## The minimum direct gap and ionisation energy of films that contain oxygen

Each of the 8 films that contain oxygen in the table has its minimum direct gap and ionisation energy from a calculation with RPBE, run in SIESTA. Before these calculations, all structures were relaxed with a different method, PBE.

<table>
<tr><th>crystal</th><th>crystal structure</th><th>film</th><th>minimum direct gap (eV)</th><th>ionisation energy (eV)</th></tr>
<tr><td>LiCuO(110)</td><td>I4/mmm</td><td>12.0 Å</td><td>1.7</td><td>3.8</td></tr>
<tr><td>SiGeN2O(010)</td><td>Cm</td><td>7.5 Å</td><td>1.6</td><td>6.2</td></tr>
<tr><td>MoPbO4(001)</td><td>I4_1/a</td><td>12.3 Å</td><td>2.8</td><td>7.0</td></tr>
<tr><td>MgTi2O5(001)</td><td>Cmcm</td><td>15.2 Å</td><td>2.5</td><td>5.7</td></tr>
<tr><td>NbVO5(010)</td><td>Cm</td><td>5.6 Å</td><td>2.1</td><td>6.9</td></tr>
<tr><td>ZrO2(010)</td><td>P2_1/c</td><td>5.2 Å</td><td>2.4</td><td>3.5</td></tr>
<tr><td>Sc2TiSiO7(010)</td><td>Cm</td><td>13.2 Å</td><td>3.7</td><td>6.0</td></tr>
<tr><td>Ga2O3(11-20)</td><td>R-3</td><td>7.6 Å</td><td>2.2</td><td>7.6</td></tr>
</table>

For these crystals, the minimum direct gap and the ionisation energy appear unrelated. The ionisation energy ranges from 3.5 eV for ZrO2(010) to 7.6 eV for Ga2O3(11-20).